Here we compare minimum direct gaps for 11 crystals of space group I-4m2. The values come from calculations with G0W0@PBEsol, run in VASP. Before these calculations, the crystal structures had been relaxed with another method, PBEsol. One column is different. The mean atomic mass comes from the formula, not from the calculations.

| crystal | mean atomic mass (u) | minimum direct gap (eV) |
|---|---|---|
| YV2BiO8 | 44.0 | 4.7 |
| Si2Ge3Sn | 65.5 | 0.6 |
| Al2GaP3 | 36.1 | 2.6 |
| TaAlO4 | 45.3 | 4.4 |
| YTaO4 | 55.6 | 4.7 |
| Al2GaAs3 | 58.1 | 2.0 |
| Al2InSb3 | 89.0 | 1.4 |
| Al3Sb2P | 59.2 | 1.4 |
| B3PN2 | 15.2 | 2.5 |
| AlIn2P3 | 58.3 | 2.0 |
| AlIn2As3 | 80.2 | 0.9 |

Of the crystals listed, 3 contain oxygen. On average their minimum direct gap is 4.6 eV, against 1.7 eV for the rest. Look at mean atomic mass and minimum direct gap side by side. A higher mean atomic mass usually comes with a smaller minimum direct gap. YTaO4 goes against this. Its mean atomic mass is higher than that of B3PN2, 55.6 u against 15.2 u. Yet its minimum direct gap is larger: 4.7 eV against 2.5 eV.